For 17 point defects in crystals that contain molybdenum, the density of states near the Fermi level and maximum shift of a host atom were calculated with PBE using the unnamed code, and the results are given below.

| crystal | crystal structure | defect | DOS within 0.4 eV of the Fermi level (states/eV per atom) | max. shift of a host atom (Å) |
|---|---|---|---|---|
| W2MoSi6 | Fmmm | W vacancy, cell of 26 atoms | 0.165 | 0.043 |
| ReMoO6 | P4mm | H interstitial, cell of 33 atoms | 0.196 | 0.466 |
| NbAl10Mo | R-3 | Mo-on-Nb antisite, cell of 48 atoms | 0.228 | 0.023 |
| VMoN2 | P6_3/mmc | V-on-Mo antisite, cell of 32 atoms | 0.311 | 0.035 |
| WMoSi2Ge2 | Amm2 | Si vacancy (next to 3 Ge, 3 Mo, 2 Si and 2 W), cell of 35 atoms | 0.331 | 0.208 |
| NbMoN2 | P3m1 | Mo-on-Nb antisite (site 2 of 2), cell of 32 atoms | 0.335 | 0.071 |
| HfMoSi2C4 | P3m1 | Si vacancy (site 1 of 2), cell of 31 atoms | 0.371 | 0.400 |
| MoTe2 | – | Mo vacancy, sheet, cell of 35 atoms | 0.377 | 0.446 |
| Al2Mo | P4/mmm | Al-on-Mo antisite, cell of 36 atoms | 0.408 | 0.089 |
| TaMoN2 | P-3m1 | N vacancy (site 2 of 2), cell of 31 atoms | 0.437 | 0.054 |
| TaMoC2 | P-6m2 | Mo vacancy, cell of 35 atoms | 0.462 | 0.196 |
| WMo | Imma | W-on-Mo antisite, cell of 36 atoms | 0.560 | 0.003 |
| W2MoN3 | P3m1 | W vacancy (site 1 of 4), cell of 47 atoms | 0.620 | 0.222 |
| Mo | bcc | Mo vacancy, cell of 31 atoms | 0.647 | 0.031 |
| Ti3MoN2 | Imm2 | Mo-on-Ti antisite (site 3 of 3), −3% biaxial strain in the (001) plane, cell of 30 atoms | 0.679 | 0.111 |
| TiTaMo4 | Amm2 | Mo-on-Ta antisite, cell of 36 atoms | 0.699 | 0.033 |
| Al2Fe3Mo3C2 | P-4m2 | Al-on-Mo antisite (site 1 of 2), cell of 30 atoms | 0.777 | 0.091 |

Within this table, the maximum shift of a host atom does not follow the density of states near the Fermi level in any clear way. At 0.466 Å, the maximum shift of a host atom of the H interstitial in ReMoO6 is the largest in the table. The smallest is that of the W-on-Mo antisite in WMo, at 0.003 Å.